Calculations with G0W0@PBE in VASP were carried out for 9 crystals of three elements, and the resulting minimum direct gaps are collected in the table. The structures used were not relaxed with the present method but had been relaxed earlier with PBE. The column with the mean atomic mass is derived from the formula, not from the calculated results.

| crystal | mean atomic mass (u) | minimum direct gap (eV) |
|---|---|---|
| Cs3BrCl2 (P-3m1) | 91.6 | 7.13 |
| VInO4 (Cmmm) | 38.3 | 1.63 |
| Li4BrCl3 (Cmmm) | 26.8 | 7.87 |
| Na2BrCl (R-3m) | 40.3 | 6.86 |
| VTl3Se4 (I-43m) | 122.5 | 2.71 |
| SrTiO3 (Amm2) | 36.7 | 3.99 |
| ZrTi3O8 (C222) | 30.2 | 3.69 |
| TaInO4 (Cmmm) | 60.0 | 3.81 |
| ScTaO4 (P2/c) | 48.3 | 5.71 |

Of all entries, Li4BrCl3 has the largest minimum direct gap, at 7.87 eV, while VInO4 has the smallest minimum direct gap, at 1.63 eV. Within this table, minimum direct gap cannot be predicted from mean atomic mass in any evident way. Averaged over the 3 crystals that contain chlorine, the minimum direct gap comes to 7.29 eV, while the other crystals give a mean of 3.59 eV.